Computed volume per atom, shear modulus and elastic constant C12 for crystals with the rock-salt structure that contain oxygen

For 7 crystals with the rock-salt structure that contain oxygen I have computed the volume per atom, shear modulus and elastic constant C12 with PBE, using GPAW 26.7.0. The results are collected in the table below.

\begin{tabular}{lrrr}
\hline
crystal & volume per atom (Å³) & shear modulus (GPa) & C12 (GPa) \\
\hline
HgO & 15.0 & 12 & 111 \\
SnO & 16.7 & 24 & 69 \\
BaO & 22.0 & 37 & 43 \\
CdO & 13.5 & 44 & 101 \\
SrO & 17.6 & 55 & 47 \\
CaO & 14.2 & 74 & 57 \\
MgO & 9.6 & 118 & 91 \\
\hline
\end{tabular}

There is a tendency, though not a strict one, for the elastic constant C12 to decrease as the volume per atom increases. I note an exception in HgO and MgO. Although HgO has a larger volume per atom (15.0 Å³) than MgO (9.6 Å³), its elastic constant C12 of 111 GPa is higher than the 91 GPa found for MgO.